Screening results: electron affinity, minimum direct gap and ionisation energy for films that contain cadmium

This table brings together the electron affinity, minimum direct gap and ionisation energy of 11 films that contain cadmium. The numbers come from calculations with PBE+D3(BJ) in GPAW. The crystal structures were relaxed beforehand with PBEsol.

| crystal | crystal structure | film | electron affinity (eV) | minimum direct gap (eV) | ionisation energy (eV) |
|---|---|---|---|---|---|
| Cd2AsCl(11-20) | R3m | 4.4 Å | 3.7 | 2.20 | 5.540 |
| MgCdTe2(11-20) | P3m1 | 9.1 Å | 3.5 | 2.11 | 5.643 |
| ZnCdSeS(11-20) | R3m | 8.0 Å | 4.0 | 1.86 | 5.842 |
| Cd2SeS(11-20) | R3m | 6.3 Å | 4.0 | 1.71 | 5.729 |
| ZnCdTeSe(11-20) | P3m1 | 8.5 Å | 3.8 | 1.62 | 5.437 |
| CdTe(10-10) | wurtzite | 15.9 Å | 4.0 | 1.18 | 5.233 |
| Cd4Se3S(10-10) | – | 15 Å, S at the surface | 4.7 | 1.18 | 5.846 |
| Cd2Hg3Te4Se(100) | Imm2 | 9.1 Å | 4.2 | 0.93 | 5.092 |
| CdSiP2(11-20) | R3m | 7.8 Å | 4.6 | 0.72 | 5.145 |
| Cd4TeSe3(10-10) | – | 15 Å, Te at the surface | 4.3 | 0.69 | 5.034 |
| Na2CdSnS4(001) | I-42m | 9.9 Å | 5.7 | 0.45 | 6.119 |

There is a general tendency for a larger minimum direct gap to come with a smaller electron affinity, with some exceptions. An exception to this trend shows up with ZnCdSeS(11-20) and ZnCdTeSe(11-20). Although ZnCdSeS(11-20) has the larger minimum direct gap of the two (1.86 eV against 1.62 eV), its electron affinity is larger, at 4.0 eV against 3.8 eV. The largest minimum direct gap belongs to Cd2AsCl(11-20) and the smallest minimum direct gap to Na2CdSnS4(001), with 2.20 eV and 0.45 eV respectively.